### Mean nearest-neighbour distances of crystals that contain lithium: calculated values

Calculations with PBE in SIESTA gave the mean nearest-neighbour distances for 16 crystals that contain lithium, which are tabulated below. Values of the mean atomic mass were taken from the formula of each crystal rather than from the calculations.

| crystal | structure | mean nearest-neighbour distance (Å) | mean atomic mass (u) |
|---|---|---|---|
| LiPt3 | Cu3Au type | 2.74 | 148 |
| Li2Au3Sn | C2/m | 2.82 | 121 |
| LiLaGeP2 | Pmmm | 2.66 | 56 |
| Li2Cd2AsN | R3m | 2.38 | 55 |
| LiNb | CsCl type | 2.71 | 50 |
| LiLaSn2O6 | I-42m | 2.16 | 48 |
| SrLi2TaNbO7 | I4mm | 2.05 | 41 |
| Li2AlAg | F-43m | 2.75 | 37 |
| Li3GaIn2O6 | C2/m | 2.12 | 35 |
| LiGaO2 | R-3m | 2.07 | 27 |
| LiGaO2 | P3m1 | 1.87 | 27 |
| Li3As | Cu3Au type | 2.81 | 24 |
| LiTiO2 | R-3m | 2.08 | 22 |
| Li4NbO4 | I4/m | 1.95 | 21 |
| Li2TiO3 | C2/c | 2.00 | 18 |
| NaLiC2 | Imm2 | 1.84 | 13 |

The largest mean nearest-neighbour distance in the table was found for Li2Au3Sn, at 2.82 Å, and the smallest for NaLiC2, at 1.84 Å. Across the table, the mean nearest-neighbour distance and the mean atomic mass mostly increased together. The tendency did not hold for Li3As compared with LiLaSn2O6: with a larger mean nearest-neighbour distance (2.81 Å against 2.16 Å), Li3As had a lower mean atomic mass, 24 u against 48 u. Li2AlAg and Li2Cd2AsN also departed from the trend. Although the mean nearest-neighbour distance of Li2AlAg (2.75 Å) was larger than that of Li2Cd2AsN (2.38 Å), the mean atomic mass of Li2AlAg was lower, at 37 u compared with 55 u. The mean atomic mass of LiPt3 (148 u) and that of LiNb (50 u) differed clearly, although their mean nearest-neighbour distance was nearly the same, at 2.74 Å and 2.71 Å.